This data set holds 7 crystals of space group C2/m that contain oxygen with their degree of spin polarisation near the Fermi level, maximum atomic spin moment, density and mean nearest-neighbour distance, all calculated with PBEsol using VASP.

```
crystal    degree of spin polarisation (%)  max. spin moment of an atom (μB)  density (g/cm³)  mean nearest-neighbour distance (Å)
TiFe2BiO6                               31                               1.7             6.42                               1.8461
AlRuSb2O6                               21                               0.5             6.67                               1.9393
LiNiO2                                  99                               0.7             4.90                               1.9431
AlFeBi2O6                               60                               2.1             8.98                               1.9672
AlRuBi2O6                               21                               0.5             9.15                               1.9812
Ca2ScRuO6                               41                               1.9             4.53                               2.0290
LiInCo2O4                              100                               2.5             6.45                               2.0647
```

In most pairs of crystals, the one with the larger maximum atomic spin moment also had the higher degree of spin polarisation near the Fermi level. Ca2ScRuO6 and LiNiO2 did not fit this. The maximum atomic spin moment of Ca2ScRuO6 was larger (1.9 μB against 0.7 μB), but its degree of spin polarisation near the Fermi level, 41 %, was lower than the 99 % of LiNiO2. The 3 crystals that contain ruthenium averaged 28 % in degree of spin polarisation near the Fermi level, while all other crystals averaged 72 %.